The table gives lattice parameter b and minimum direct gap of 12 crystals of space group Fmm2. These are calculated values, obtained with r2SCAN in the unnamed plane-wave code.

| crystal | b (Å) | minimum direct gap (eV) |
|---|---|---|
| K3PSe2S2 | 11.80 | 2.540 |
| La3Lu3Ga2O10 | 11.28 | 1.085 |
| Cs2PtBr3F3 | 10.68 | 1.946 |
| Na3PSe2S2 | 10.54 | 2.004 |
| Si3Sn | 9.65 | 0.484 |
| Li3PSe2S2 | 9.26 | 2.201 |
| CdAg2GeSe2S2 | 8.25 | 0.536 |
| Ga2Ag2TeSe3 | 8.19 | 0.147 |
| CdCu2SiSe2S2 | 7.93 | 1.097 |
| ZnAg2GeSe2S2 | 7.87 | 0.439 |
| Zr2HfSnSe2O6 | 7.57 | 2.124 |
| Zr2HfSnS2O6 | 7.53 | 2.590 |

- The minimum direct gap ranges from 0.147 eV for Ga2Ag2TeSe3 to 2.590 eV for Zr2HfSnS2O6.
- In this table the minimum direct gap and the lattice parameter b show no clear relation.
- La3Lu3Ga2O10 and CdCu2SiSe2S2 have nearly the same minimum direct gap (1.085 eV and 1.097 eV). Their lattice parameter b differs clearly: 11.28 Å against 7.93 Å.

Some of these crystals exist only on paper. Calculations like these do not show which ones can be made.